For 6 crystals of two elements, the longitudinal speed of sound, Poisson's ratio and volume per atom were calculated with HSE06 using VASP 6.6.1. The results are given below.

```
crystal	structure	longitudinal speed of sound (km/s)	Poisson's ratio	volume per atom (Å³)
SiO2	I-42d	5.68	0.06	15.50
SiC	P6_3mc	12.46	0.16	10.26
SnO2	I-42d	2.86	0.29	23.28
Bi2O3	P-3m1	4.07	0.40	15.21
Au2Se	Pn-3m	2.68	0.46	28.71
Ag2Se	Pn-3m	2.66	0.48	30.85
```

Across the table, the longitudinal speed of sound generally falls as the volume per atom rises. The tendency does not hold for SiO2 and Bi2O3. Although SiO2 has the larger volume per atom, 15.50 Å³ compared with 15.21 Å³, its longitudinal speed of sound of 5.68 km/s is higher than the 4.07 km/s of Bi2O3. The largest volume per atom in the table belongs to Ag2Se, at 30.85 Å³. The smallest volume per atom belongs to SiC, at 10.26 Å³.